The table below lists the minimum direct gap and ionisation energy of 8 films that contain silicon. All values were calculated with SCAN in VASP 6.6.1. Before these calculations, the structures were relaxed with r2SCAN.

```
crystal         crystal structure             film  minimum direct gap (eV)  ionisation energy (eV)
SiGe(100)                    Ama2  9.8 Å, H-capped                    1.207                     4.7
ZrSiSe(100)                P4/nmm            7.2 Å                    0.259                     4.9
GeSiC2(100)                 P-4m2  7.9 Å, H-capped                    2.577                     4.9
Si3Sn(100)                   P2/m  5.7 Å, H-capped                    1.522                     5.0
Si4GeSn(11-20)               P3m1  4.0 Å, H-capped                    2.266                     5.2
Si2N2O(110)                Cmc2_1           18.9 Å                    4.448                     6.9
SiO2(110)                  rutile           14.8 Å                    4.648                     8.3
SiGeO4(100)                  Cmmm            6.1 Å                    3.948                     8.6
```

Among these crystals, SiGeO4(100) reaches the highest ionisation energy. The crystal with the lowest ionisation energy is SiGe(100). The minimum direct gap and the ionisation energy mostly rise together in this table.

Compare GeSiC2(100) with Si3Sn(100). The minimum direct gap is 2.577 eV for GeSiC2(100) and 1.522 eV for Si3Sn(100). The ionisation energy, however, is 4.9 eV for GeSiC2(100) and 5.0 eV for Si3Sn(100), so it is lower for GeSiC2(100). Of the crystals in the table, 3 contain oxygen. Their ionisation energy averages 7.9 eV, against 4.9 eV for the others.